The table lists Debye temperature, elastic constant C12, mean nearest-neighbour distance and Poisson's ratio for 11 crystals that contain zinc, calculated with MACE-MPA-0 in MACE.

| crystal | elastic Debye temperature (K) | C12 (GPa) | mean nearest-neighbour distance (Å) | Poisson's ratio |
|---|---|---|---|---|
| MgZnSe2 (P3m1) | 254.00 | 40.09 | 2.5304 | 0.3224 |
| Ta2Zn2O7 (Fd-3m) | 447.94 | 79.85 | 2.0442 | 0.2808 |
| BaZn2AsP (P3m1) | 271.80 | 31.84 | 2.6647 | 0.2862 |
| Zn3Au (Cu3Au type) | 184.14 | 77.66 | 2.7902 | 0.4010 |
| ZnCo2Se4 (spinel) | 309.28 | 66.33 | 2.4176 | 0.3086 |
| MgZnO2 (P-6m2) | 486.92 | 139.21 | 2.0179 | 0.3485 |
| ZnSiN2 (P3m1) | 648.49 | 105.14 | 1.7951 | 0.2757 |
| NaZnP (P4/nmm) | 323.68 | 24.00 | 2.6685 | 0.2817 |
| ZnIn2GeO6 (P-6m2) | 367.17 | 140.60 | 1.9849 | 0.3426 |
| MgZnSe2 (R-3m) | 302.24 | 48.12 | 2.7017 | 0.2981 |
| Ba2ZnHgO4 (P4/mmm) | 237.68 | 48.07 | 2.1979 | 0.3103 |

The largest mean nearest-neighbour distance belongs to Zn3Au (2.7902 Å), the smallest mean nearest-neighbour distance to ZnSiN2 (1.7951 Å). Crystals with a higher Debye temperature mostly have a smaller mean nearest-neighbour distance, with some exceptions. Compare NaZnP and Ba2ZnHgO4. NaZnP has a higher Debye temperature (323.68 K vs 237.68 K), but its mean nearest-neighbour distance is larger: 2.6685 Å vs 2.1979 Å. A further exception is MgZnSe2 (R-3m) versus MgZnSe2 (P3m1). Despite the higher Debye temperature of MgZnSe2 (R-3m), 302.24 K against 254.00 K, its mean nearest-neighbour distance is larger, 2.7017 Å against 2.5304 Å.